**Lattice parameter a and band gap across crystals with the antifluorite structure**

The table lists lattice parameter a and band gap for 7 crystals with the antifluorite structure. All values were calculated with r2SCAN+D3(BJ) in GPAW.

| crystal | a (Å) | band gap (eV) |
|---|---|---|
| Zn2Si | 5.7975 | 0.000 |
| Cd2Si | 6.3709 | 0.000 |
| Rb2O | 6.7089 | 1.884 |
| Mg2Sn | 6.7150 | 0.256 |
| Rb2S | 7.7113 | 2.406 |
| Rb2Se | 7.9848 | 2.241 |
| Rb2Te | 8.4818 | 2.336 |

Down one group: Rb2O 1.884 eV, Rb2S 2.406 eV, Rb2Se 2.241 eV, Rb2Te 2.336 eV. The band gap does not change in one direction throughout. The trend is positive. A larger band gap usually comes with a larger lattice parameter a. Rb2O and Mg2Sn form an exception. Rb2O has a larger band gap (1.884 eV against 0.256 eV). Its lattice parameter a is smaller all the same (6.7089 Å against 6.7150 Å).